## Survey of mean nearest-neighbour distance and density in crystals that contain hafnium

This table collects the mean nearest-neighbour distance and density of 15 crystals that contain hafnium. The values come from vdW-DF-cx calculations carried out in VASP. Mean atomic mass is determined by the formula and was not calculated.

| crystal | structure | mean atomic mass (u) | mean nearest-neighbour distance (Å) | density (g/cm³) |
|---|---|---|---|---|
| Hf2InC | R3m | 121.0 | 2.4682 | 11.608 |
| HfTaSe4 | P-6m2 | 112.6 | 2.6374 | 8.367 |
| HfSeS | P3m1 | 96.5 | 2.5779 | 6.973 |
| HfN | WC type | 96.2 | 2.2834 | 13.615 |
| HfC | zinc blende | 95.3 | 2.1687 | 10.071 |
| HfTiSe4 | Cmmm | 90.4 | 2.5486 | 6.295 |
| Hf2TiSi3 | P-3m1 | 81.5 | 2.5941 | 7.588 |
| Zr2Hf2CN3 | R-3m | 74.2 | 2.2608 | 10.345 |
| Hf5SiN8 | R-3m | 73.8 | 2.0331 | 9.961 |
| Hf2TiC3 | P-3m1 | 73.5 | 2.2498 | 10.546 |
| HfB2 | P6/mmm | 66.7 | 2.0425 | 11.257 |
| HfSnO4 | P-4m2 | 60.2 | 2.0426 | 8.884 |
| ZrHfO4 | I-4m2 | 55.6 | 2.0629 | 6.559 |
| HfGeO4 | Cmmm | 52.5 | 1.9389 | 7.944 |
| HfTiSi2C4 | P3m1 | 41.3 | 1.9518 | 5.559 |

Of all entries, HfTaSe4 has the largest mean nearest-neighbour distance, at 2.6374 Å. HfGeO4 has the smallest, at 1.9389 Å. Crystals with a larger mean nearest-neighbour distance tend to have a higher mean atomic mass as well. An exception is Hf2TiSi3. With a larger mean nearest-neighbour distance than Hf2InC (2.5941 Å and 2.4682 Å), it has the lower mean atomic mass (81.5 u and 121.0 u).